This memo covers 6 crystals of space group I4_1md. For each, volume per atom, density and net spin moment per atom were calculated with r2SCAN, using VASP 6.6.1.

\begin{tabular}{lrrr}
\hline
crystal & volume per atom (Å³) & density (g/cm³) & net moment per atom (μB) \\
\hline
TiTaO4 & 11.38 & 7.121 & 0.2 \\
HfVO4 & 11.11 & 7.307 & 0.2 \\
TiVO4 & 10.15 & 4.439 & 0.2 \\
VSiO4 & 8.76 & 4.518 & 0.2 \\
TaVO4 & 11.09 & 7.385 & 0.3 \\
TaCrO4 & 10.92 & 7.527 & 0.5 \\
\hline
\end{tabular}

The density of TaCrO4 is the highest in the set (7.527 g/cm³). The density of TiVO4 is the lowest (4.439 g/cm³). Crystals with a higher density mostly have a larger net spin moment per atom as well.